This table holds volume per atom, formation energy, maximum zone-centre phonon frequency without LO shift and minimum optical phonon frequency for 8 crystals that contain germanium. The values come from PBEsol calculations run in the unnamed plane-wave code.

\begin{tabular}{lrrrrr}
\hline
crystal & structure & volume per atom (Å³) & formation energy (eV/atom) & max. phonon at Γ, no LO shift (cm⁻¹) & min. optical phonon at Γ (cm⁻¹) \\
\hline
Pt5Si3Ge2 & P4/mmm & 15.0 & -0.27 & 323.40 & -39.69 \\
ZrGeN2 & P4/mmm & 11.8 & -0.64 & 457.26 & -160.54 \\
TiNbGe & P3m1 & 17.0 & -0.11 & 272.56 & 88.25 \\
ZrGeO4 & P4/mmm & 10.1 & -2.18 & 674.25 & -595.44 \\
MgGeP2 & I-42d & 21.9 & -0.30 & 380.48 & 99.19 \\
Si3Ge3N8 & P-6 & 11.4 & -0.68 & 976.76 & 135.97 \\
ThNi2Ge2 & I4/mmm & 16.4 & -0.76 & 258.43 & 40.46 \\
Mg2Ge & antifluorite & 21.5 & -0.29 & 253.38 & 215.77 \\
\hline
\end{tabular}

Crystals with a higher maximum zone-centre phonon frequency without LO shift mostly have a smaller volume per atom. Compare MgGeP2 with ThNi2Ge2. With 380.48 cm⁻¹, MgGeP2 has a higher maximum zone-centre phonon frequency without LO shift than ThNi2Ge2 (258.43 cm⁻¹), and still its volume per atom of 21.9 Å³ is larger than that of ThNi2Ge2, which is 16.4 Å³. No crystal here exceeds the volume per atom of MgGeP2, which is 21.9 Å³, and none falls below that of ZrGeO4, which is 10.1 Å³. For ThNi2Ge2 and Mg2Ge the maximum zone-centre phonon frequency without LO shift is almost the same, 258.43 cm⁻¹ and 253.38 cm⁻¹, but the volumes per atom differ clearly, at 16.4 Å³ and 21.5 Å³.

One point on the frequencies listed: a negative number marks an imaginary frequency, and that means the crystal is not stable in the structure shown.